The table below lists the volume per atom, Grüneisen parameter and heat capacity at 300 K of 8 crystals of space group Cmcm, all calculated with PET-OMAD-S in UPET.

```json
[
  {"crystal": "VAlO4", "volume per atom (Å³)": 10.8, "Grüneisen parameter at 300 K": 0.7, "isobaric heat capacity at 300 K (J/(K·mol of atoms))": 17},
  {"crystal": "VAlB", "volume per atom (Å³)": 10.7, "Grüneisen parameter at 300 K": 1.3, "isobaric heat capacity at 300 K (J/(K·mol of atoms))": 18},
  {"crystal": "NbB", "volume per atom (Å³)": 11.2, "Grüneisen parameter at 300 K": 1.5, "isobaric heat capacity at 300 K (J/(K·mol of atoms))": 19},
  {"crystal": "Si", "volume per atom (Å³)": 21.6, "Grüneisen parameter at 300 K": 0.2, "isobaric heat capacity at 300 K (J/(K·mol of atoms))": 20},
  {"crystal": "TiSi2", "volume per atom (Å³)": 13.9, "Grüneisen parameter at 300 K": 1.5, "isobaric heat capacity at 300 K (J/(K·mol of atoms))": 21},
  {"crystal": "SrCaZnN2", "volume per atom (Å³)": 17.1, "Grüneisen parameter at 300 K": 1.5, "isobaric heat capacity at 300 K (J/(K·mol of atoms))": 22},
  {"crystal": "ZrNi", "volume per atom (Å³)": 16.1, "Grüneisen parameter at 300 K": 1.6, "isobaric heat capacity at 300 K (J/(K·mol of atoms))": 24},
  {"crystal": "YGa", "volume per atom (Å³)": 23.1, "Grüneisen parameter at 300 K": 1.5, "isobaric heat capacity at 300 K (J/(K·mol of atoms))": 25}
]
```

At the top of the range, the volume per atom of YGa is largest, at 23.1 Å³. At the bottom sits VAlB, with 10.7 Å³. As a rule, though not without exceptions, a crystal with a larger volume per atom in this table also has a higher heat capacity at 300 K. An exception to this trend shows up with Si and ZrNi. Although Si has the larger volume per atom of the two (21.6 Å³ against 16.1 Å³), its heat capacity at 300 K is lower, at 20 J/(K·mol of atoms) against 24 J/(K·mol of atoms).